# Density, effective electron mass, minimum direct gap and mean nearest-neighbour distance across crystals that contain germanium, calculated values

The table below lists the density, effective electron mass, minimum direct gap and mean nearest-neighbour distance of 8 crystals that contain germanium, which I calculated with revPBE in SIESTA 5.4.2.

```
crystal,density (g/cm³),electron mass (mₑ),minimum direct gap (eV),mean nearest-neighbour distance (Å)
LaTaGe2O8 (I-4m2),6.166,0.417,2.799,1.883
Li2WGeO6 (P4/m),5.697,0.305,1.596,2.004
ZrGeO4 (Cmmm),5.346,0.319,1.054,1.991
ZrGeO4 (I4_1/a),5.734,0.766,3.641,1.880
CdSi2GeO7 (C2),4.631,0.358,2.620,1.730
Si3GeO8 (P2/m),4.556,0.435,3.015,1.815
SiGeO4 (Cc),2.905,0.756,4.078,1.673
GeO2 (P6_222),3.366,0.499,2.649,1.785
```

No crystal in the table exceeds LaTaGe2O8 in density (6.166 g/cm³), and none falls below SiGeO4 (2.905 g/cm³). The data show a positive link between density and mean nearest-neighbour distance, although some crystals may not follow it. One exception is LaTaGe2O8: its density is higher than that of Li2WGeO6 (6.166 g/cm³ against 5.697 g/cm³), yet its mean nearest-neighbour distance is smaller (1.883 Å against 2.004 Å). Taking only the 3 crystals that contain silicon, I get a mean density of 4.031 g/cm³, compared with 5.262 g/cm³ for all other entries.